**Survey of crystals that contain tellurium with respect to band gap on the k-point mesh, volume per atom and maximum atomic spin moment**

Calculations with PBE+U in VASP 6.6.1 were carried out for 9 crystals that contain tellurium. The table gives the resulting band gap on the k-point mesh, volume per atom and maximum atomic spin moment. Zero stands for any gap under 0.1 eV.

```
crystal               gap on the k-point mesh (eV)  volume per atom (Å³)  max. spin moment of an atom (μB)
Gd2Ti2Te2O5 (I4/mmm)                          0.00                  19.0                               6.9
LiCr2Te2O10 (C2/m)                            0.00                  14.6                               2.8
Ni2Te2O9 (Fdd2)                               0.00                  12.8                               1.6
BaGdCuTe3 (Cmcm)                              0.46                  32.2                               6.9
Gd6CdSi2Te14 (P3)                             0.96                  31.0                               6.9
Sr4Ni6TeO16 (Fmm2)                            1.81                  17.5                               2.0
Cr2TeO6 (P4_2/mnm)                            2.02                  10.9                               2.9
YFeTeO6 (P-31c)                               2.50                  12.8                               4.3
Ca2CoTe3O9 (P-1)                              2.88                  16.2                               2.7
```

The mean band gap on the k-point mesh is 0.47 eV for the 3 crystals that contain gadolinium and 1.53 eV for all other crystals in the table. No clear relation between the band gap on the k-point mesh and the volume per atom can be seen in this table.